## Computed defect formation energy and maximum shift of a host atom of point defects in crystals that contain platinum

For 15 point defects in crystals that contain platinum, the defect formation energy and maximum shift of a host atom listed in the table are results of calculations carried out with the unnamed plane-wave code at the r2SCAN level.

| crystal | crystal structure | defect | defect formation energy (eV) | max. shift of a host atom (Å) |
|---|---|---|---|---|
| PdPtGe | Pm | Pt-on-Pd antisite (site 3 of 3), cell of 27 atoms | 0.15 | 0.046 |
| Fe9CoPt2 | P2/m | Pt-on-Fe antisite (site 3 of 6), cell of 24 atoms | −0.15 | 0.075 |
| CoNiPtSi3 | R3m | Si vacancy (next to 1 Co, 3 Ni, 3 Pt and 3 Si), cell of 23 atoms | 2.07 | 0.086 |
| Be12Pt | I4/mmm | Be vacancy (site 2 of 3), cell of 51 atoms | 0.13 | 0.090 |
| Al4CuPt3 | R3 | Cu vacancy, cell of 31 atoms | 0.16 | 0.110 |
| ZnCuAgPt | Pmm2 | Ag-on-Zn antisite, cell of 32 atoms | 0.47 | 0.150 |
| PtBi2 | P31m | Bi vacancy (site 3 of 3), cell of 26 atoms | 0.90 | 0.173 |
| Ti4Ni3PtSi4 | Pm | Si vacancy (site 1 of 4), cell of 23 atoms | 3.96 | 0.184 |
| Ti2VPt | Heusler | Pt vacancy, cell of 31 atoms | 4.03 | 0.195 |
| Ni3PtSi4 | Pm | C interstitial, cell of 33 atoms | 2.82 | 0.239 |
| Pd5PtSi3 | Amm2 | Pd-on-Si antisite (next to 8 Pd and 1 Pt), cell of 36 atoms | 2.49 | 0.269 |
| PdPt | P4/mmm | O interstitial, cell of 33 atoms | 1.16 | 0.285 |
| Pt2Si3 | P6_3/mmc | Si-on-Pt antisite, cell of 30 atoms | 3.27 | 0.329 |
| NaPt3B | P6/mmm | Na vacancy (14-fold site), cell of 29 atoms | 1.65 | 0.422 |
| Zr2PtIr3Si4 | P-4m2 | Zr interstitial, cell of 31 atoms | 4.59 | 0.992 |

The data suggest that the maximum shift of a host atom is generally larger in crystals whose defect formation energy is higher. One pair that goes against it is the Si vacancy in Ti4Ni3PtSi4 and the Na vacancy in NaPt3B. Although the Si vacancy in Ti4Ni3PtSi4 has the higher defect formation energy, 3.96 eV compared with 1.65 eV, its maximum shift of a host atom of 0.184 Å is smaller than the 0.422 Å of the Na vacancy in NaPt3B. The energies of the defects, all of which are neutral, are given for the exchange of atoms with the pure elements.